The following table holds calculated density, maximum atomic spin moment and lattice parameter c for 6 crystals of space group P3m1. The calculations used PBEsol and were run in CP2K.

```
crystal,density (g/cm³),max. spin moment of an atom (μB),c (Å)
MnHgSe2,6.3,4.779,6.87
MnCdTe2,5.3,4.809,7.38
Mn2SeS,3.9,4.877,6.55
Cr2SeS,4.1,4.160,6.34
CoNi3GePb,10.4,0.454,5.93
VPbSbN,8.0,1.506,8.67
```

With 4.877 μB, Mn2SeS has the largest maximum atomic spin moment of all, while the maximum atomic spin moment of CoNi3GePb, 0.454 μB, is the smallest in the table. The density and the maximum atomic spin moment mostly move in opposite directions: crystals with a higher density usually show a smaller maximum atomic spin moment. MnHgSe2 and Cr2SeS depart from this pattern. The density is higher for MnHgSe2 (6.3 g/cm³) than for Cr2SeS (4.1 g/cm³), yet the maximum atomic spin moment of MnHgSe2, at 4.779 μB, is larger than the 4.160 μB found for Cr2SeS. The 3 crystals that contain manganese have a mean maximum atomic spin moment of 4.822 μB, the others one of 2.040 μB.